The table lists 7 crystals that contain boron with their density and density of states near the Fermi level. All values were calculated with r2SCAN in VASP 6.6.1.

```
crystal	structure	density (g/cm³)	DOS within 0.2 eV of the Fermi level (states/eV per atom)
ZrBeB	P-6m2	5.2	0.34
Fe2MoB4	Immm	7.2	0.44
TaB2	R-3m	11.5	0.10
ReB2	P6_3/mmc	12.6	0.19
AlInCo4B4	Cmmm	7.3	0.54
Th3B2C3	P2/m	9.7	0.31
Nb6BC3	Amm2	8.2	0.40
```

The density and the density of states near the Fermi level tend to move in opposite directions. Where the density is higher, the density of states near the Fermi level is mostly lower. Not every pair follows this. AlInCo4B4 has a density of 7.3 g/cm³, and ZrBeB one of 5.2 g/cm³. The density of states near the Fermi level of AlInCo4B4 is higher, however, at 0.54 states/eV per atom compared with 0.34 states/eV per atom. The density reaches its maximum for ReB2 and its minimum for ZrBeB. The two values are 12.6 g/cm³ and 5.2 g/cm³.